## Elastic constant C11, mean nearest-neighbour distance, Young's modulus and elastic constant C44 of crystals of four elements

For 8 crystals of four elements, we compute the elastic constant C11, mean nearest-neighbour distance, Young's modulus and elastic constant C44 with PET-OMat-S+D3(BJ), using UPET, and collect the results in the table below.

```
crystal     structure  C11 (GPa)  mean nearest-neighbour distance (Å)  Young's modulus (GPa)  C44 (GPa)
LiGa2AgS4       I-42m      77.71                               2.3332                  60.11      25.52
AlIn3Sb3As        R3m      82.32                               2.6411                  56.74      18.23
Ga4InSbAs4        R3m     104.49                               2.4965                  79.99      27.91
Zn2BeSeS2        P3m1     125.45                               2.2590                  94.39      33.01
LiYNCl            R3m     131.20                               2.3698                  72.36      19.98
SrGaGeH          P3m1     135.57                               2.1181                 101.66      45.07
Y2Ni2SiTe         R3m     170.81                               2.5875                 139.16      68.78
WMoTe2S2        P-6m2     176.54                               2.5709                  95.89      21.05
```

- The highest Young's modulus we find is that of Y2Ni2SiTe, 139.16 GPa, and the lowest Young's modulus is that of AlIn3Sb3As, 56.74 GPa.
- Most crystals follow one pattern here: the higher the elastic constant C11, the higher the Young's modulus.
- AlIn3Sb3As does not follow this trend. Its elastic constant C11 is higher than that of LiGa2AgS4 (82.32 GPa against 77.71 GPa), but its Young's modulus is lower (56.74 GPa against 60.11 GPa).